The following table reports calculated mean nearest-neighbour distance and maximum zone-centre phonon frequency without LO shift for 9 crystals that contain strontium. The calculations were made with PBE, and VASP 6.6.1 was used throughout.

```
crystal,mean nearest-neighbour distance (Å),"max. phonon at Γ, no LO shift (cm⁻¹)"
Sr3In (Fm-3m),3.752,112.1
SrSnSe2 (R-3m),3.097,142.9
SrZrAg2Se4 (Cmm2),2.690,228.2
SrHgPBr (Pmm2),2.805,328.8
SrTiO3 (P4mm),2.077,543.6
SrHfO3 (R3m),2.218,566.4
BaSrHfPbO6 (Pmm2),2.239,730.8
BaSrHf2O6 (Fm-3m),2.258,812.3
SrC2 (I4/mmm),1.767,1856.7
```

- The largest mean nearest-neighbour distance in the table belongs to Sr3In (3.752 Å). The smallest is that of SrC2 (1.767 Å).
- In general, a larger mean nearest-neighbour distance is accompanied by a lower maximum zone-centre phonon frequency without LO shift, though the relation is not strict.
- The tendency does not hold for BaSrHf2O6 and SrTiO3. With a mean nearest-neighbour distance of 2.258 Å, BaSrHf2O6 lies above SrTiO3 at 2.077 Å, yet the maximum zone-centre phonon frequency without LO shift of BaSrHf2O6 is higher, with 812.3 cm⁻¹ against 543.6 cm⁻¹.